# Net spin moment per atom and volume per atom of crystals that contain vanadium

Calculations with PBE in VASP 6.6.1 were carried out for 10 crystals that contain vanadium, and the resulting net spin moment per atom and volume per atom are collected in the table. No calculation is needed for the mean atomic mass, which is fixed by the formula of each crystal.

| crystal | structure | net moment per atom (μB) | mean atomic mass (u) | volume per atom (Å³) |
|---|---|---|---|---|
| V4Co4Si7 | I4/mmm | 0.000 | 42.4 | 12.1 |
| V4OsSb2 | I4/mcm | 0.000 | 91.1 | 17.4 |
| V6GaSn4 | R-3m | 0.000 | 77.3 | 17.9 |
| MgV3Sn | R-3m | 0.000 | 59.2 | 17.6 |
| LaV4Al8 | I4/mmm | 0.000 | 43.0 | 17.1 |
| Sr2VSi3 | Fddd | 0.000 | 51.7 | 24.6 |
| Nb2V2AlB3 | P6_3/mmc | 0.000 | 43.4 | 12.7 |
| VWO5 | Cc | 0.142 | 45.0 | 11.4 |
| Li2V3MnO8 | P6_3mc | 0.571 | 25.0 | 10.0 |
| V2Fe12Ni9B6 | Fm-3m | 0.616 | 47.1 | 9.9 |

The smallest volume per atom is obtained for V2Fe12Ni9B6 (9.9 Å³) and the largest volume per atom for Sr2VSi3 (24.6 Å³). Where a crystal has a larger volume per atom than another, its net spin moment per atom is in most cases smaller.